**Computed values of density of states near the Fermi level, change in volume per atom and distance to the site's neighbours: point defects in crystals that contain silicon**

For each of 9 point defects in crystals that contain silicon, the table gives density of states near the Fermi level, change in volume per atom and distance to the site's neighbours. The values come from calculations with r2SCAN, carried out in GPAW.

```
crystal     crystal structure                                           defect  DOS within 0.4 eV of the Fermi level (states/eV per atom)  change in volume (%)  mean distance to neighbours (Å)
Ti5TaSi2C4               P3m1                                           25% Ga                                                       0.30                 0.975                           2.9496
TiSi2                    Cmcm                                           25% Ga                                                       0.31                 3.041                           2.7858
TiSi                     Cmmm  25% Ge, +1.2% biaxial strain in the (100) plane                                                       0.55                 1.387                           2.7557
NbSi2                  P6_222                                         16.7% Sc                                                       0.25                 1.674                           2.7315
PdPtSi2                Pmc2_1                                           25% Zn                                                       0.27                 0.127                           2.6577
CaSiGe                    R3m                                           25% Sb                                                       0.33                 2.933                           2.6517
NaAlSi                 P4/nmm                       Ge-doped, cell of 24 atoms                                                       0.12                 0.289                           2.6057
CoSi2                fluorite                       Al-doped, cell of 24 atoms                                                       0.24                 3.612                           2.5036
Si2GeC                     Cm                                            25% N                                                       0.14                 4.900                           2.1179
```

- The distance to the site's neighbours is largest for Ti5TaSi2C4 with 25% Ga (2.9496 Å) and smallest for Si2GeC with 25% N (2.1179 Å).
- Where the density of states near the Fermi level is higher, the distance to the site's neighbours is mostly larger as well.
- An exception is TiSi with 25% Ge: its density of states near the Fermi level is higher than that of Ti5TaSi2C4 with 25% Ga (0.55 states/eV per atom against 0.30 states/eV per atom), but its distance to the site's neighbours is smaller (2.7557 Å against 2.9496 Å).
- Splitting the table into the 3 crystals that contain titanium and the rest gives a mean distance to the site's neighbours of 2.8304 Å for the first group and 2.5447 Å for the second.